### Calculated maximum atomic spin moment and degree of spin polarisation near the Fermi level of crystals of space group I4/mmm

What follows is a table of maximum atomic spin moment and degree of spin polarisation near the Fermi level for 8 crystals of space group I4/mmm, computed with VASP 6.6.1 at the r2SCAN level. The crystal structures used here had already been relaxed with PBE before these calculations were run. The mean atomic mass in the table is not a result of the calculations but follows directly from the chemical formula.

```
crystal  mean atomic mass (u)  max. spin moment of an atom (μB)  degree of spin polarisation (%)
MnAu2                  149.63                               4.1                            16.28
CsMn2P2                 60.95                               2.3                            18.06
Zr2VN3                  45.90                               2.1                            34.48
CoCu2                   62.01                               1.9                            60.06
Fe3Ni2                  56.98                               2.9                            61.24
Co3Pd2                  77.93                               2.1                            62.23
Fe3Pd2                  76.08                               3.1                            63.32
Fe3Pt2                 111.54                               3.1                            63.49
```

The degrees of spin polarisation near the Fermi level do not follow the mean atomic masses in any clear way across this set. The degree of spin polarisation near the Fermi level increases throughout the series Fe3Ni2 61.24 %, Fe3Pd2 63.32 %, Fe3Pt2 63.49 %, in which only one element changes, going down its group.